## Elastic constant C11 and elastic constant C13 across a set of crystals of space group I4/mmm

For 7 crystals of space group I4/mmm, we collect here the elastic constant C11 and elastic constant C13 as calculated with PBE+D3(BJ) using CP2K.

```
crystal  C11 (GPa)  C13 (GPa)
Al3Sb        64.99       61.7
Sn           55.12       47.0
Bi2TeO2     143.33       46.1
Bi2SeO2     158.64       43.5
Bi2SO2      169.69       43.4
InPb2        37.87       38.8
LaC2        141.79       24.3
```

The elastic constant C13 does not follow the elastic constant C11 in any clear way across this set. For the series Bi2SO2 43.4 GPa, Bi2SeO2 43.5 GPa, Bi2TeO2 46.1 GPa, where only one element changes down a group, the elastic constant C13 goes up at every step. The highest elastic constant C13 in the table belongs to Al3Sb (61.7 GPa), and the lowest to LaC2 (24.3 GPa).